### Computed band gaps across crystals of space group Pna2_1

We calculate band gaps for 8 crystals of space group Pna2_1 with LDA, using GPAW 26.7.0, and list them below. The geometries are those relaxed beforehand with PBEsol. The formula alone fixes the mean atomic mass, so no calculation enters that column. Band gaps from LDA usually come out smaller than measured ones.

```
crystal  mean atomic mass (u)  band gap (eV)
ZnSnN2                  53.03            0.2
MgSnN2                  42.76            1.1
ZnGeN2                  41.51            2.0
NbAsO4                  38.64            2.6
NaGaO2                  31.18            2.9
GaAlN2                  31.18            3.2
ZnSiN2                  30.37            3.5
BeSiN2                  16.28            5.0
```

As a rule, where the mean atomic mass is higher, the band gap is smaller. Of all entries, ZnSnN2 shows the smallest band gap, 0.2 eV, and BeSiN2 the largest band gap, 5.0 eV. The series ZnSiN2 3.5 eV, ZnGeN2 2.0 eV, ZnSnN2 0.2 eV shows the band gap decreasing steadily down the group.